**Calculated volume per atom, density of states near the Fermi level, density and maximum zone-centre phonon frequency without LO shift for crystals that contain sodium**

This table records the volume per atom, density of states near the Fermi level, density and maximum zone-centre phonon frequency without LO shift obtained for 6 crystals that contain sodium. All values were calculated with vdW-DF-cx in SIESTA.

| crystal | structure | volume per atom (Å³) | DOS within 0.2 eV of the Fermi level (states/eV per atom) | density (g/cm³) | max. phonon at Γ, no LO shift (cm⁻¹) |
|---|---|---|---|---|---|
| NaPb3 | Cu3Au type | 29.343 | 0.514 | 9.1 | 142.3 |
| Na2MgCd | P6_3/mmc | 27.257 | 0.503 | 2.8 | 213.8 |
| Na2MgHg | P6_3/mmc | 25.191 | 0.471 | 4.5 | 239.7 |
| NaAlSi | P4/nmm | 20.928 | 0.135 | 2.1 | 398.5 |
| NaAg2 | cubic Laves | 20.483 | 0.273 | 6.5 | 233.3 |
| NaAu2 | cubic Laves | 20.369 | 0.232 | 11.3 | 223.8 |

At 0.514 states/eV per atom, NaPb3 showed the highest density of states near the Fermi level of the table. NaAlSi showed the lowest density of states near the Fermi level, at 0.135 states/eV per atom. A higher density of states near the Fermi level generally went together with a larger volume per atom. One exception was NaAg2: its density of states near the Fermi level was higher than that of NaAlSi (0.273 states/eV per atom against 0.135 states/eV per atom), yet its volume per atom was smaller (20.483 Å³ against 20.928 Å³).